For 11 crystals that contain arsenic, the density of states near the Fermi level and Fermi velocity were calculated with PBE. The calculations were run in VASP 6.6.1, and the results are collected in the table. Prior to these calculations, the structures were relaxed with PBEsol. No calculation is needed for the mean atomic mass, which is given by the formula.

| crystal | structure | DOS within 0.2 eV of the Fermi level (states/eV per atom) | mean atomic mass (u) | mean Fermi velocity (×10⁵ m/s) |
|---|---|---|---|---|
| RuPbAs2 | R3m | 0.81 | 114.5 | 3.853 |
| HgRuAs2 | R3m | 0.82 | 112.9 | 3.680 |
| CaHfAsBr | Pmm2 | 0.64 | 93.3 | 5.544 |
| InBSbAs | R3m | 0.35 | 80.6 | 8.764 |
| Co2AsI | P-6m2 | 0.81 | 79.9 | 2.928 |
| Ni2SbAs | P-6m2 | 0.51 | 78.5 | 5.880 |
| VMnSbAs | P3m1 | 0.71 | 75.6 | 2.090 |
| MnAs | NiAs type | 0.71 | 64.9 | 3.341 |
| CrAs | NiAs type | 0.58 | 63.5 | 3.900 |
| ScAs | NiAs type | 0.18 | 59.9 | 4.916 |
| MnCrAsP | P3m1 | 0.78 | 53.2 | 3.010 |

The highest Fermi velocity in the table is found for InBSbAs (8.764 ×10⁵ m/s), the lowest for VMnSbAs (2.090 ×10⁵ m/s). In general, the density of states near the Fermi level is lower where the Fermi velocity is higher. HgRuAs2 and VMnSbAs go against this. Although the Fermi velocity of HgRuAs2 (3.680 ×10⁵ m/s) is higher than that of VMnSbAs (2.090 ×10⁵ m/s), a higher density of states near the Fermi level is obtained for HgRuAs2: 0.82 states/eV per atom against 0.71 states/eV per atom. For RuPbAs2 and MnAs, too, the tendency does not hold. The Fermi velocity of RuPbAs2 is higher (3.853 ×10⁵ m/s against 3.341 ×10⁵ m/s), but a density of states near the Fermi level of 0.81 states/eV per atom is calculated for RuPbAs2, which is higher than the 0.71 states/eV per atom obtained for MnAs.